### Point defects in crystals that contain oxygen: maximum shift of a host atom and outward shift of the neighbours

Below are the maximum shift of a host atom and outward shift of the neighbours of 10 point defects in crystals that contain oxygen, all calculated in UPET at the PET-MAD-S 1.6+D3(BJ) level.

| crystal | crystal structure | defect | max. shift of a host atom (Å) | mean outward shift of neighbours (Å) |
|---|---|---|---|---|
| InCu7O4 | C2/m | Cu vacancy (site 4 of 4), cell of 23 atoms | 0.15 | 0.0 |
| SiGeS2O2 | C2 | Si-on-Ge antisite (next to 4 O), cell of 24 atoms | 0.20 | −0.1 |
| MgMoH2O5 | P-1 | Mg vacancy, cell of 35 atoms | 2.41 | −0.1 |
| LuY2ScO6 | R3 | Sc-on-Y antisite (site 1 of 2), cell of 30 atoms | 0.15 | −0.1 |
| SnO2 | P4_2/mnm | O vacancy, cell of 23 atoms | 0.12 | −0.1 |
| Y2TaNbO8 | C2 | O vacancy (site 4 of 4), cell of 23 atoms | 0.29 | −0.2 |
| NaSn2BiO6 | R3 | Sn vacancy (site 1 of 2), cell of 29 atoms | 0.57 | 0.3 |
| ScAlGaInO6 | R3 | Ga-on-Sc antisite, cell of 40 atoms | 0.09 | −0.1 |
| Ga2Si2O7 | C2/m | Si-on-Ga antisite, cell of 33 atoms | 0.69 | −0.2 |
| SnSiO4 | Cmmm | Si-on-Sn antisite, cell of 24 atoms | 0.23 | −0.2 |

Here outward shift of the neighbours and maximum shift of a host atom vary without a clear connection.